## Computed change in volume per atom and distance to the site's neighbours, point defects in crystals that contain rhodium

Given: the change in volume per atom and distance to the site's neighbours of 11 point defects in crystals that contain rhodium, as calculated with MACE-MPA-0 in MACE 0.3.16.

| crystal | crystal structure | defect | change in volume (%) | mean distance to neighbours (Å) |
|---|---|---|---|---|
| ThAlRh | P-62m | 11.1% Zn | -0.205 | 2.8425 |
| MnInPd2Rh2 | Pm | 25% Au | 1.326 | 2.8215 |
| Ti2Rh | I4/mcm | 12.5% Ag | 1.111 | 2.7357 |
| Rh2Sn | Pnma | Al-doped, cell of 24 atoms | -1.639 | 2.6824 |
| Rh3Ru7 | P3m1 | 16.7% Fe | -0.523 | 2.6700 |
| RhSe2 | Pa-3 | 12.5% Sb | 2.407 | 2.5748 |
| Al2CoRh | P4/mmm | Cu-doped, cell of 32 atoms | -0.318 | 2.5396 |
| CuRh2Si | Heusler | Ru-doped, cell of 32 atoms | -0.010 | 2.5374 |
| Al5Rh2 | P6_3/mmc | Ni-doped, cell of 28 atoms | -1.293 | 2.4613 |
| LiRhO2 | Fd-3m | Zn-doped, cell of 32 atoms | 0.664 | 2.1757 |
| RhIrO4 | Pmn2_1 | 6.25% N | 0.348 | 1.9274 |

Across this table, change in volume per atom and distance to the site's neighbours vary without a clear connection.